Table of band gaps for crystals of space group Imm2

The table below gives the band gaps of 18 crystals of space group Imm2, as calculated with r2SCAN in GPAW. All structures used here had first been relaxed with PBE. Unlike the other columns, the mean atomic mass follows from the formula and not from the calculations.

| crystal | mean atomic mass (u) | band gap (eV) |
|---|---|---|
| AlGa2N3 | 34.74 | 2.878 |
| NaNO2 | 17.25 | 2.863 |
| Al3Ga2As2P3 | 46.32 | 1.839 |
| Al5As2P3 | 37.77 | 1.808 |
| Al3SbAs2 | 58.76 | 1.429 |
| Ga2In3P5 | 63.88 | 1.138 |
| Ga5SbP4 | 59.43 | 0.933 |
| Al5SbP4 | 38.06 | 0.855 |
| AlGa2P2N | 40.40 | 0.745 |
| Sc2GeTe2Se2 | 82.24 | 0.657 |
| B5SbP4 | 29.97 | 0.638 |
| Sc2GeTe3Se | 89.19 | 0.516 |
| Ca6SiGeO2 | 37.32 | 0.437 |
| TiAl2Ru2W | 81.30 | 0.000 |
| TaNbP2 | 83.95 | 0.000 |
| In3Sb2As | 110.48 | 0.000 |
| SrGa2Sn2 | 92.90 | 0.000 |
| TiAl2Co2W | 67.26 | 0.000 |

Where the band gap is larger, the mean atomic mass is mostly lower. This does not hold for Ga2In3P5 and Ca6SiGeO2. The band gap of Ga2In3P5 is larger (1.138 eV against 0.437 eV), but its mean atomic mass is higher, at 63.88 u against 37.32 u. Al3Ga2As2P3 and B5SbP4 also depart from the tendency. Of the two, the larger band gap belongs to Al3Ga2As2P3 (1.839 eV versus 0.638 eV), whereas the mean atomic mass of Al3Ga2As2P3, 46.32 u, is higher than the 29.97 u of B5SbP4. When one element is exchanged for heavier members of the same group, as in B5SbP4 0.638 eV, Al5SbP4 0.855 eV, Ga5SbP4 0.933 eV, the band gap rises at each step.